The table below lists the bulk modulus, minimum optical phonon frequency and formation energy of 9 crystals of three elements. All values were calculated with LDA in VASP.

```
crystal   structure  bulk modulus (GPa)  min. optical phonon at Γ (cm⁻¹)  formation energy (eV/atom)
NaInO        P4/mmm               62.05                             90.7                      −1.132
CdGeN2         R-3m              204.47                             85.0                       0.629
Zn4WO7        F-43m              172.41                             72.1                      −1.904
Pb2SeS         R-3m               62.97                             59.4                      −0.570
In4SeS5          C2               82.51                             58.5                      −0.630
NaAgSe       P4/nmm               46.91                             55.2                      −0.606
Zn3TeS2        P3m1               71.01                             44.3                      −0.655
Zn2AsBr        P3m1               42.85                             37.9                      −0.378
MgSn2Br6      P-31m               37.41                             24.3                      −1.222
```

In most cases, a higher minimum optical phonon frequency goes together with a higher bulk modulus. NaInO is an exception to this trend: its minimum optical phonon frequency is higher than that of In4SeS5 (90.7 cm⁻¹ against 58.5 cm⁻¹), yet its bulk modulus is lower (62.05 GPa against 82.51 GPa). Of all entries, CdGeN2 shows the highest bulk modulus, at 204.47 GPa, while MgSn2Br6 shows the lowest bulk modulus, at 37.41 GPa.